### Table of lattice parameters a for crystals of space group Pm that contain bromine

Calculations with r2SCAN+D3(BJ) in VASP 6.6.1 give the lattice parameters a of the 6 crystals of space group Pm that contain bromine shown in the table. The mean atomic mass column is derived from the formula of each crystal, not calculated.

| crystal | a (Å) | mean atomic mass (u) |
|---|---|---|
| W4As4I3Br | 6.18 | 124.64 |
| W2As2IBr | 6.23 | 120.72 |
| W4As4IBr3 | 6.20 | 116.81 |
| WAsBr | 6.14 | 112.89 |
| CsKGe2Br6 | 6.13 | 79.67 |
| Be4IBr6Cl | 5.59 | 56.49 |

The lattice parameter a and the mean atomic mass tend to rise together: where the lattice parameter a is larger, the mean atomic mass is usually higher too. Compare W2As2IBr and W4As4I3Br: the lattice parameter a is 6.23 Å for W2As2IBr and 6.18 Å for W4As4I3Br, so W2As2IBr has the larger lattice parameter a. Its mean atomic mass, however, is lower: 120.72 u against 124.64 u. Of all entries, W2As2IBr has the largest lattice parameter a (6.23 Å) and Be4IBr6Cl the smallest (5.59 Å). WAsBr and CsKGe2Br6 have nearly the same lattice parameter a, 6.14 Å and 6.13 Å, but clearly different mean atomic masses: 112.89 u and 79.67 u.